### Exercise: comparing density of states near the Fermi level and Fermi velocity across crystals of space group P4/mmm

Here are 9 crystals of space group P4/mmm together with their density of states near the Fermi level and Fermi velocity. These values are calculated, not measured: the method is optB88-vdW, and the program is VASP. Keep in mind that the geometries come from an earlier relaxation with PBEsol. The mean atomic mass needs no calculation of the electronic structure. The formula is enough to give it.

| crystal | DOS within 0.2 eV of the Fermi level (states/eV per atom) | mean Fermi velocity (×10⁵ m/s) | mean atomic mass (u) |
|---|---|---|---|
| MnFe3 | 1.034 | 2.47 | 56 |
| V2MnFe | 0.951 | 2.54 | 53 |
| NbAg | 0.936 | 5.47 | 100 |
| MnAl2Co | 0.648 | 3.19 | 42 |
| FeNi | 0.642 | 4.35 | 57 |
| Tl2BiSb | 0.497 | 6.39 | 185 |
| CoRuSi2 | 0.456 | 3.99 | 54 |
| ZrHfN2 | 0.312 | 10.00 | 74 |
| HfTaC2 | 0.269 | 7.96 | 96 |

Of all the crystals listed, MnFe3 has the highest density of states near the Fermi level, 1.034 states/eV per atom, while HfTaC2 has the lowest, 0.269 states/eV per atom. Here the two properties run against each other: where the Fermi velocity is higher, the density of states near the Fermi level is usually lower.

Compare NbAg and CoRuSi2. NbAg has the higher Fermi velocity, 5.47 ×10⁵ m/s against 3.99 ×10⁵ m/s. But its density of states near the Fermi level, 0.936 states/eV per atom, is higher than the 0.456 states/eV per atom of CoRuSi2. The 3 crystals that contain manganese have a mean density of states near the Fermi level of 0.878 states/eV per atom. For the others, the mean is 0.519 states/eV per atom.